The table lists the minimum direct gaps of 9 crystals of four elements, calculated with WC in FLEUR. Before the calculations, the structures were relaxed using PBEsol. The mean atomic mass is fixed by the formula and does not depend on the calculations. Calculations of this kind do not show whether all of these crystals can be made, and some exist only on paper.

| crystal | mean atomic mass (u) | minimum direct gap (eV) |
|---|---|---|
| LaYAl2O6 (I-42m) | 37.78 | 3.63 |
| MgAlGaO4 (R3m) | 26.43 | 2.93 |
| NaMg2AlSe4 (I-42m) | 51.81 | 2.41 |
| TiSnPb2O6 (I4/m) | 67.70 | 2.29 |
| YScIn2N4 (R-3m) | 52.44 | 1.92 |
| Li2ScRhO4 (P-3m1) | 28.22 | 1.33 |
| SrAgSF (P4/nmm) | 61.64 | 1.20 |
| AlBSbAs (R3m) | 58.62 | 1.13 |
| CdHgPBr (Pmm2) | 105.97 | 1.05 |

The largest minimum direct gap belongs to LaYAl2O6 and the smallest minimum direct gap to CdHgPBr. Where the mean atomic mass is higher, the minimum direct gap is mostly smaller. NaMg2AlSe4 and Li2ScRhO4 run against this: NaMg2AlSe4 has the higher mean atomic mass (51.81 u against 28.22 u), yet its minimum direct gap is larger, 2.41 eV against 1.33 eV. Crystals that contain oxygen (4 in the table) average 2.54 eV in minimum direct gap, and the rest 1.54 eV.